Table of density and density of states near the Fermi level for crystals that contain zirconium

The density and density of states near the Fermi level shown here for 12 crystals that contain zirconium come from PBEsol calculations run in CP2K 2026.2.

| crystal | structure | density (g/cm³) | DOS within 0.2 eV of the Fermi level (states/eV per atom) |
|---|---|---|---|
| ZrTaC2 | P4/mmm | 10.4 | 0.3 |
| ZrPbSbN | P3m1 | 7.6 | 0.4 |
| ZrTaV2N4 | R-3m | 9.1 | 0.6 |
| ZrHf4N5 | I4/mmm | 12.7 | 0.3 |
| ZrNi2Sb | P6_3/mmc | 8.7 | 0.8 |
| Zr2NbN3 | P-6 | 7.1 | 0.6 |
| ZrTaCN | P4/mmm | 10.9 | 0.3 |
| ZrHfCN | Cm | 10.1 | 0.2 |
| ZrHf2PC | R3m | 9.7 | 0.8 |
| ZrTa2SiC4 | P3m1 | 8.1 | 0.6 |
| Sr2ZrTaO6 | P4/mmm | 6.6 | 0.2 |
| ZrAg | P4/nmm | 8.5 | 0.6 |

Sorting by density doesn't bring the density of states near the Fermi level into any clear order here. On average, the density is 10.8 g/cm³ for the 3 crystals that contain hafnium and 8.6 g/cm³ for the rest. ZrHf4N5 comes out on top for density with 12.7 g/cm³, while Sr2ZrTaO6 sits at the bottom with 6.6 g/cm³.